### Computed change in volume per atom and distance to the site's neighbours for point defects in crystals that contain indium

The table below lists the change in volume per atom and distance to the site's neighbours of 9 point defects in crystals that contain indium, all calculated with PBEsol+D3 in SIESTA.

```json
[
  {"crystal": "GaInSb2", "crystal structure": "P-4m2", "defect": "25% Cd", "change in volume (%)": -1.370, "mean distance to neighbours (Å)": 2.736},
  {"crystal": "AlInCdO4", "crystal structure": "Imma", "defect": "Ga-doped, cell of 28 atoms", "change in volume (%)": -1.244, "mean distance to neighbours (Å)": 1.975},
  {"crystal": "In2AsN", "crystal structure": "Pmn2_1", "defect": "25% S, +2.4% biaxial strain in the (001) plane", "change in volume (%)": -0.373, "mean distance to neighbours (Å)": 2.669},
  {"crystal": "Ga3InSb4", "crystal structure": "Amm2", "defect": "12.5% Sn", "change in volume (%)": -0.179, "mean distance to neighbours (Å)": 2.667},
  {"crystal": "GaIn3Se2S2", "crystal structure": "Pm", "defect": "12.5% Br", "change in volume (%)": 0.464, "mean distance to neighbours (Å)": 2.805},
  {"crystal": "Ga3In3As5P", "crystal structure": "Pmm2", "defect": "10% S", "change in volume (%)": 0.600, "mean distance to neighbours (Å)": 2.559},
  {"crystal": "InAlN2", "crystal structure": "Pna2_1", "defect": "12.5% O", "change in volume (%)": 1.537, "mean distance to neighbours (Å)": 1.860},
  {"crystal": "InCuSe2", "crystal structure": "I-42d", "defect": "Hg-doped, cell of 32 atoms", "change in volume (%)": 3.031, "mean distance to neighbours (Å)": 2.653},
  {"crystal": "GaIn3SbAs3", "crystal structure": "Pmm2", "defect": "16.7% Te, +1% biaxial strain in the (001) plane", "change in volume (%)": 3.076, "mean distance to neighbours (Å)": 2.811}
]
```

For change in volume per atom, the extremes are GaIn3SbAs3 with 16.7% Te (3.076 %), with the largest value, and GaInSb2 with 25% Cd (−1.370 %), with the smallest value. There is no obvious link between distance to the site's neighbours and change in volume per atom among these crystals.